## A table of crystals that contain niobium with their density of states near the Fermi level, density and mean nearest-neighbour distance

For 15 crystals that contain niobium, the table gives the density of states near the Fermi level, density and mean nearest-neighbour distance. These are calculated values, obtained with PBE in CP2K. Note the difference in origin: the mean atomic mass follows from the formula, while the other values were calculated.

```
crystal	DOS within 0.2 eV of the Fermi level (states/eV per atom)	mean atomic mass (u)	density (g/cm³)	mean nearest-neighbour distance (Å)
NbAlC2 (P4/mmm)	0.24	35.98	5.663	2.190
Nb2V4N3 (C2/m)	0.58	47.96	6.834	2.036
NbV3Si3Ge (Pm)	0.58	50.33	5.805	2.550
NbWO5 (Amm2)	0.46	50.96	6.155	1.919
ZrNb4C2N3 (R-3m)	0.42	52.89	7.693	2.229
Nb4C3 (R3m)	0.45	58.24	7.645	2.207
TaNb3C4 (C2/m)	0.36	63.46	9.417	2.227
NbCo2Cu (P4/mmm)	0.68	68.58	8.887	2.552
Ta2Nb2SiC3 (R3m)	0.54	76.48	9.944	2.269
NbAlWC (P-6m2)	0.40	78.93	9.405	2.311
Ta2NbC3 (P-6)	0.68	81.81	11.135	2.163
Nb2GeSn (P3m1)	0.99	94.29	7.396	2.858
NbMo (P2/m)	0.63	94.43	9.240	2.729
NbAg (Pmma)	0.64	100.39	9.363	2.780
NbW4 (C2/m)	0.39	165.65	16.823	2.742
```

The mean nearest-neighbour distance ranges from 1.919 Å for NbWO5 up to 2.858 Å for Nb2GeSn. There is a tendency for the mean nearest-neighbour distance and the mean atomic mass to rise together: crystals with a larger mean nearest-neighbour distance usually have a higher mean atomic mass. NbV3Si3Ge and Ta2NbC3 go against the tendency. Although the mean nearest-neighbour distance of NbV3Si3Ge is larger (2.550 Å versus 2.163 Å), its mean atomic mass is lower than that of Ta2NbC3 (50.33 u versus 81.81 u).